The data set covers 7 crystals that contain oxygen. For each crystal it gives band gap and volume per atom, calculated with PBEsol+U using Quantum ESPRESSO 7.5.

```
crystal	band gap (eV)	volume per atom (Å³)
MgO (rock salt)	4.6	9.352
ZnO (rock salt)	1.2	9.745
CrFeO3 (R3c)	2.1	9.924
CO2 (Fd-3m)	4.0	10.445
HfO2 (P4_2/nmc)	4.6	10.896
ZrO2 (P4_2/nmc)	4.0	11.088
HfO2 (I4_1/amd)	4.5	13.913
```

The volume per atom ranges from 9.352 Å³ for MgO to 13.913 Å³ for HfO2 (I4_1/amd). No clear trend links volume per atom and band gap in these data.